## Calculation results for crystals that contain magnesium, volume per atom, Drude plasma energy, formation energy and product of resistivity and mean free path

Below are 6 crystals that contain magnesium. For each, the volume per atom, Drude plasma energy, formation energy and product of resistivity and mean free path were calculated. The calculations used r2SCAN in the unnamed code.

| crystal | volume per atom (Å³) | Drude plasma energy (eV) | formation energy (eV/atom) | resistivity × mean free path (×10⁻¹⁶ Ω m²) |
|---|---|---|---|---|
| MgRh (CsCl type) | 14.8 | 7.197 | -0.47 | 7.72 |
| MgCuSn (half-Heusler) | 19.7 | 7.105 | -0.19 | 10.77 |
| MgPd3 (Cu3Au type) | 15.2 | 6.043 | -0.47 | 8.41 |
| MgTaPt2 (P4/mmm) | 15.8 | 5.819 | -0.80 | 12.00 |
| SrMg2InSn (I4mm) | 27.9 | 4.017 | -0.48 | 26.76 |
| NaMgGe (P4/nmm) | 23.6 | 3.884 | -0.16 | 19.07 |

Here the formation energy does not follow the volume per atom in any clear pattern. NaMgGe has the highest formation energy in the table, at -0.16 eV/atom. MgTaPt2 has the lowest, at -0.80 eV/atom.